Values of lattice parameter b, volume per atom and band gap were calculated for 13 crystals of space group Pm that contain tellurium using LDA in CP2K 2026.2 and are tabulated here.

| crystal | b (Å) | volume per atom (Å³) | band gap (eV) |
|---|---|---|---|
| Hg2Pb2Te3Se | 4.43 | 31.893 | 0.15 |
| Bi3SbTe6 | 4.33 | 33.228 | 0.17 |
| Zn3CdTe4 | 4.31 | 28.807 | 1.06 |
| BiSb3Te6 | 4.28 | 32.395 | 0.00 |
| GeSnTe2 | 4.26 | 28.698 | 0.00 |
| Sc2InBiTe6 | 4.16 | 29.852 | 0.00 |
| GaGeSnSb3Te8 | 4.16 | 28.704 | 0.00 |
| Bi2Sb6Te6Se5S | 4.15 | 28.605 | 0.18 |
| InBi2SbTe4S2 | 4.15 | 28.977 | 0.28 |
| Bi2Sb6Te6SeS5 | 4.10 | 27.596 | 0.41 |
| GeSnSb4Te5S3 | 4.10 | 27.515 | 0.00 |
| Sb4Te3Se3 | 4.10 | 29.374 | 0.24 |
| TiVMo2Te8 | 3.46 | 24.328 | 0.00 |

In general, a larger volume per atom goes with a larger lattice parameter b in this table. The tendency does not hold for Sb4Te3Se3 and GeSnTe2. Although Sb4Te3Se3 has a larger volume per atom (29.374 Å³ against 28.698 Å³), its lattice parameter b is smaller (4.10 Å against 4.26 Å).